**Minimum direct gaps across crystals of three elements**

Values for minimum direct gaps of 8 crystals of three elements come from r2SCAN+D3(BJ) calculations run in GPAW 26.7.0. The structures were relaxed with r2SCAN beforehand. Only the mean atomic mass is not a calculated value. It follows from the formula.

| crystal | structure | mean atomic mass (u) | minimum direct gap (eV) |
|---|---|---|---|
| Si3GeO8 | P3 | 23.74 | 5.58 |
| MgGeN2 | I-42d | 31.24 | 3.25 |
| KBrF4 | I4/mcm | 32.50 | 3.80 |
| Al2CdSe4 | I-4 | 68.89 | 2.66 |
| KGeI3 | cubic perovskite | 98.49 | 0.48 |
| Cs3AgGe4 | Pmmn | 99.64 | 1.48 |
| KSnI3 | cubic perovskite | 107.70 | 0.37 |
| LiBiI4 | Imma | 120.59 | 2.16 |

The largest minimum direct gap belongs to Si3GeO8 (5.58 eV) and the smallest to KSnI3 (0.37 eV). Crystals with a larger minimum direct gap mostly have a lower mean atomic mass. LiBiI4 and KGeI3 go against this: LiBiI4 has the larger minimum direct gap (2.16 eV vs 0.48 eV), yet its mean atomic mass is higher (120.59 u vs 98.49 u). The 3 crystals that contain iodine have a mean minimum direct gap of 1.00 eV, the others 3.35 eV.